Each row gives maximum atomic spin moment and gap between filled and empty levels for one of 8 point defects in crystals that contain oxygen. The numbers were calculated with HSE06@PBE, using GPAW. We did not relax the structures again here. They had already been relaxed with r2SCAN+D3(BJ).

| crystal | crystal structure | defect | max. spin moment of an atom (μB) | gap between filled and empty levels (eV) |
|---|---|---|---|---|
| HgO | Pnma | P-doped, cell of 32 atoms | 0.209 | 1.078 |
| Mg3H4O5 | P-3m1 | Sb-doped, cell of 48 atoms | 0.271 | 1.144 |
| SiO2 | I4/mcm | B-doped, cell of 24 atoms | 0.131 | 1.194 |
| AgNO2 | Imm2 | O vacancy, cell of 31 atoms | 0.378 | 1.295 |
| ZrO2 | CdI2 type | 16.7% N | 0.266 | 1.663 |
| AsPO4 | Pnma | Ge-doped, cell of 48 atoms | 0.412 | 1.731 |
| As3H5O10 | P-1 | H vacancy (site 1 of 3), cell of 35 atoms | 0.420 | 2.218 |
| Mg2H2O3 | P-3m1 | N-doped, cell of 28 atoms | 0.275 | 2.236 |

The maximum atomic spin moment ranges from 0.131 μB for B-doped SiO2 to 0.420 μB for the H vacancy in As3H5O10. Crystals with a larger gap between filled and empty levels mostly have a larger maximum atomic spin moment as well. Compare N-doped Mg2H2O3 (gap between filled and empty levels 2.236 eV, maximum atomic spin moment 0.275 μB) with Ge-doped AsPO4 (gap between filled and empty levels 1.731 eV, maximum atomic spin moment 0.412 μB). Here the crystal with the larger gap between filled and empty levels has the smaller maximum atomic spin moment. The H vacancy in As3H5O10 has a gap between filled and empty levels of 2.218 eV and N-doped Mg2H2O3 one of 2.236 eV. Their maximum atomic spin moment values, 0.420 μB and 0.275 μB, lie well apart.